# Table of effective hole mass and formation energy, crystals that contain aluminium

The table lists 12 crystals that contain aluminium with their effective hole mass and formation energy, calculated with PBE in GPAW. Mean atomic masses are taken from the formulas, not from the calculations.

| crystal | mean atomic mass (u) | hole mass (mₑ) | formation energy (eV/atom) |
|---|---|---|---|
| AlB2AsP2 (P3m1) | 31 | 0.33 | -0.15 |
| Al5Sb4As (I-4) | 70 | 0.18 | -0.23 |
| Al4Sb2AsP (Fmm2) | 57 | 0.36 | -0.34 |
| AlGa5As6 (P3m1) | 69 | 0.06 | -0.36 |
| Al2Ga2InAs5 (Imm2) | 68 | 0.34 | -0.37 |
| AlGa2As2P (P3m1) | 58 | 0.13 | -0.43 |
| AlInCu2S4 (P-3m1) | 50 | 0.77 | -0.53 |
| Al3As2P (C222_1) | 44 | 0.27 | -0.53 |
| Al2Cu2Se3S (C2) | 56 | 0.43 | -0.67 |
| Sc3Al3In2N8 (Cm) | 35 | 0.51 | -0.94 |
| YScAl8In2N12 (Cm) | 31 | 1.52 | -1.12 |
| MgZrAl2O6 (R32) | 27 | 0.87 | -2.92 |

Where the formation energy is higher, the effective hole mass is mostly smaller. Against the tendency, the effective hole mass of AlB2AsP2 is larger than that of AlGa5As6 (0.33 mₑ against 0.06 mₑ), although AlB2AsP2 has the higher formation energy (-0.15 eV/atom against -0.36 eV/atom).